Below are 10 crystals of four elements. For each one, GPAW calculations at the PBEsol level give the mean nearest-neighbour distance, minimum direct gap, effective hole mass and density shown.

| crystal | structure | mean nearest-neighbour distance (Å) | minimum direct gap (eV) | hole mass (mₑ) | density (g/cm³) |
|---|---|---|---|---|---|
| AlGa3SbAs3 | Cm | 2.481 | 0.348 | 0.080 | 4.972 |
| Zn3TeSeS | Imm2 | 2.429 | 1.068 | 0.233 | 5.240 |
| Rb2AgSbCl6 | Fm-3m | 2.841 | 2.247 | 0.348 | 3.518 |
| TaCu3Te3Se | R3m | 2.491 | 1.602 | 0.365 | 7.082 |
| Ba2WPbO6 | I4/m | 2.139 | 1.901 | 0.399 | 7.965 |
| Ag6AsPS6 | R3 | 2.313 | 1.484 | 0.510 | 5.515 |
| TiSnPb2O6 | Pmm2 | 2.047 | 2.131 | 0.554 | 8.575 |
| TaCu3Se3S | R3m | 2.359 | 2.078 | 0.579 | 6.162 |
| Sr2HfSnO6 | Fm-3m | 2.205 | 4.019 | 1.171 | 6.934 |
| HfTiSi2O8 | I-4m2 | 1.708 | 2.798 | 2.138 | 5.493 |

The mean nearest-neighbour distance ranges from 1.708 Å for HfTiSi2O8 up to 2.841 Å for Rb2AgSbCl6. In general, a larger mean nearest-neighbour distance goes with a smaller effective hole mass in this table. TaCu3Se3S and Ba2WPbO6 go against the tendency. The mean nearest-neighbour distance of TaCu3Se3S is larger (2.359 Å, compared with 2.139 Å), and still its effective hole mass is larger: 0.579 mₑ compared with 0.399 mₑ.